# Crystals of space group P321 that contain oxygen: band gaps

This table lists the band gaps of 7 crystals of space group P321 that contain oxygen. The values were calculated with PBE in CP2K 2026.2. The crystal structures had been relaxed with PBEsol before these calculations. Unlike the other values, the mean atomic mass is not a result of the calculations. It is taken from the formula. With PBE, calculated band gaps usually come out smaller than measured values.

```
crystal         band gap (eV)  mean atomic mass (u)
Ba3NbGa3Si2O14            3.6                    43
Ba3TaGa3Si2O14            4.0                    47
Ba3VGa3Si2O14             2.0                    41
ZrHfO2                    0.0                    75
HfSnO2                    0.0                    82
HfTiO2                    0.0                    65
ZrSiO4                    4.6                    31
```

The columns for mean atomic mass and band gap show a trend. The band gap mostly decreases as the mean atomic mass increases. The trend does not hold for Ba3TaGa3Si2O14 and Ba3VGa3Si2O14. Ba3TaGa3Si2O14 has a mean atomic mass of 47 u, while Ba3VGa3Si2O14 has 41 u. However, Ba3TaGa3Si2O14 has a band gap of 4.0 eV, which is larger than the 2.0 eV of Ba3VGa3Si2O14. A mean band gap of 3.5 eV is found for the 4 crystals that contain silicon. The remaining crystals give a mean of 0.0 eV.